## Results for crystals of space group R3: minimum direct gaps

For 10 crystals of space group R3, the table reports the minimum direct gaps as calculated with PBEsol in FLEUR. A separate method, PBE, supplies the relaxed crystal structures used here. The mean atomic mass listed here derives from the formula and needs no calculation.

<table>
<tr><th>crystal</th><th>mean atomic mass (u)</th><th>minimum direct gap (eV)</th></tr>
<tr><td>ScAl2GaO6</td><td>26.46</td><td>4.130</td></tr>
<tr><td>YAl3O6</td><td>26.58</td><td>4.843</td></tr>
<tr><td>Li2GeTeO6</td><td>31.01</td><td>1.848</td></tr>
<tr><td>KLiNb2O6</td><td>32.78</td><td>2.676</td></tr>
<tr><td>Al2GaInO6</td><td>33.45</td><td>3.040</td></tr>
<tr><td>AlGa2InO6</td><td>37.72</td><td>2.455</td></tr>
<tr><td>LuAl2GaO6</td><td>39.47</td><td>3.715</td></tr>
<tr><td>AlIn3O6</td><td>46.74</td><td>1.636</td></tr>
<tr><td>ScIn3O6</td><td>48.54</td><td>2.072</td></tr>
<tr><td>GaIn3O6</td><td>51.02</td><td>1.173</td></tr>
</table>

The table places YAl3O6 at the top in minimum direct gap with 4.843 eV and GaIn3O6 at the bottom with 1.173 eV. The minimum direct gap and the mean atomic mass mostly run in opposite directions: a larger minimum direct gap usually comes with a lower mean atomic mass. Against the trend, the mean atomic mass of LuAl2GaO6 is higher than that of Li2GeTeO6, 39.47 u against 31.01 u, although its minimum direct gap is larger, 3.715 eV against 1.848 eV.